## Calculated density, volume per atom and bulk modulus for crystals of space group Pm

I ran PET-MAD-S 1.6 calculations in UPET for 14 crystals of space group Pm, and the table gives their density, volume per atom and bulk modulus.

\begin{tabular}{lrrr}
\hline
crystal & density (g/cm³) & volume per atom (Å³) & bulk modulus (GPa) \\
\hline
Si8GeSnC10 & 4.0 & 11.1 & 198.35 \\
Si5PbN8 & 4.8 & 11.4 & 170.28 \\
HfSiGe3SnN8 & 5.8 & 13.3 & 138.94 \\
ZrWC & 11.9 & 13.3 & 217.44 \\
TiWMo2Ge8 & 8.8 & 15.8 & 145.02 \\
Zr3Nb5Si8 & 6.2 & 16.1 & 166.60 \\
ZrHf2TiSi4 & 7.6 & 16.6 & 136.48 \\
Sc2TaVAl2As2 & 6.4 & 17.0 & 116.60 \\
Mg3In3Si2 & 4.4 & 22.3 & 34.80 \\
Y2GaBAs4 & 5.2 & 22.4 & 72.86 \\
Al3Ga3Sb2As2P2 & 4.3 & 23.9 & 64.25 \\
Al2GaIn3As4P2 & 4.7 & 24.7 & 64.39 \\
ZnCd3Te4 & 5.7 & 33.4 & 39.76 \\
Cs4Hg2TeS3 & 4.8 & 40.2 & 14.35 \\
\hline
\end{tabular}

Where the bulk modulus is higher, the volume per atom is mostly smaller. An exception to this is Al2GaIn3As4P2. Its bulk modulus (64.39 GPa) is higher than that of Mg3In3Si2 (34.80 GPa), yet its volume per atom (24.7 Å³) is larger than the 22.3 Å³ of Mg3In3Si2. The 3 crystals that contain zirconium have a mean bulk modulus of 173.51 GPa, the others a mean of 96.33 GPa.